Here are maximum gap near the Fermi level and defect formation energy for 12 point defects in crystals that contain selenium. The calculations used PBE+D3(BJ) and were carried out in GPAW.

```
crystal      crystal structure                                                                  defect  max. gap near the Fermi level (eV)  defect formation energy (eV)
W3MoSe2S6                   Cm                        S-on-Se antisite (next to 3 W), cell of 36 atoms                               0.808                        −0.607
W3MoSe6S2                   Pm                        Mo-on-W antisite (site 2 of 3), cell of 24 atoms                               0.771                        −0.342
ZrSn3Se5S3                  Pm                                       Se interstitial, cell of 25 atoms                               0.465                         0.732
Pt2Sn2SeS7                P3m1                                        S interstitial, cell of 37 atoms                               0.363                         0.930
Se                      P3_221                                       Cu interstitial, cell of 28 atoms                               0.288                         1.367
GaSe                     P-6m2                              Se vacancy (site 1 of 2), cell of 31 atoms                               0.329                         1.794
GaIn3Se4                  P3m1                              In vacancy (site 2 of 3), cell of 31 atoms                               0.455                         2.228
Mo2TeSe3                 P-3m1                                            Te vacancy, cell of 35 atoms                               0.231                         2.326
WMoSe2S2                 P-6m2  Se vacancy, −1.5% biaxial strain in the (0001) plane, cell of 23 atoms                               0.368                         2.622
Ga2TeSe                  P-6m2                    Ga vacancy (next to 1 Ga and 3 Se), cell of 31 atoms                               0.227                         2.640
Ga6In2Se5S3               P3m1                        In-on-S antisite (site 2 of 3), cell of 48 atoms                               0.201                         3.212
HfSeS                     P3m1                              Hf vacancy (site 1 of 4), cell of 35 atoms                               0.204                         7.312
```

Crystals with a higher defect formation energy mostly have a smaller maximum gap near the Fermi level. The Se vacancy in WMoSe2S2 and the Cu interstitial in Se run against this tendency. The defect formation energy of the Se vacancy in WMoSe2S2 is higher, at 2.622 eV against 1.367 eV. Yet its maximum gap near the Fermi level is larger, at 0.368 eV against 0.288 eV. The maximum gap near the Fermi level ranges from 0.201 eV for the In-on-S antisite in Ga6In2Se5S3 to 0.808 eV for the S-on-Se antisite in W3MoSe2S6. The 3 crystals that contain tungsten have a mean maximum gap near the Fermi level of 0.649 eV. The others have a mean of 0.307 eV.